## Table of net spin moment per atom and mean nearest-neighbour distance for films with (001) faces

Below are the net spin moment per atom and mean nearest-neighbour distance of 12 films with (001) faces. All values come from PBEsol calculations run in VASP.

| crystal | crystal structure | film | net moment per atom (μB) | mean nearest-neighbour distance (Å) |
|---|---|---|---|---|
| GdP(001) | – | 8 Å, Gd at the surface | 3.5 | 2.79 |
| MnS(001) | – | 12 Å, Mn at the surface | 2.1 | 2.44 |
| FeCo4(001) | C2/m | 15.8 Å | 1.8 | 2.40 |
| Co(001) | Fd-3m | 4.3 Å | 1.8 | 2.25 |
| CoO(001) | rock salt | 12.5 Å | 1.5 | 2.04 |
| CrFe2(001) | Fmmm | 11.8 Å | 1.2 | 2.39 |
| EuPb2S3(001) | – | 9 Å, Pb at the surface | 1.2 | 2.85 |
| CoCu2(001) | I4/mmm | 16.5 Å | 0.5 | 2.45 |
| FeTe2(001) | Pnnm | 3.8 Å | 0.5 | 2.39 |
| NiCu(001) | – | 8 Å, Cu at the surface | 0.1 | 2.39 |
| TiAu2(001) | I4/mmm | 8.5 Å | 0.1 | 2.77 |
| GaMo4S8(001) | F-43m | 4.8 Å | 0.0 | 2.30 |

The mean nearest-neighbour distance is largest for EuPb2S3(001) (2.85 Å) and smallest for CoO(001) (2.04 Å). The mean nearest-neighbour distance and the net spin moment per atom show no clear relation in this table. Although their mean nearest-neighbour distances are close (2.79 Å for GdP(001), 2.77 Å for TiAu2(001)), the net spin moment per atom of GdP(001) is 3.5 μB and that of TiAu2(001) is 0.1 μB.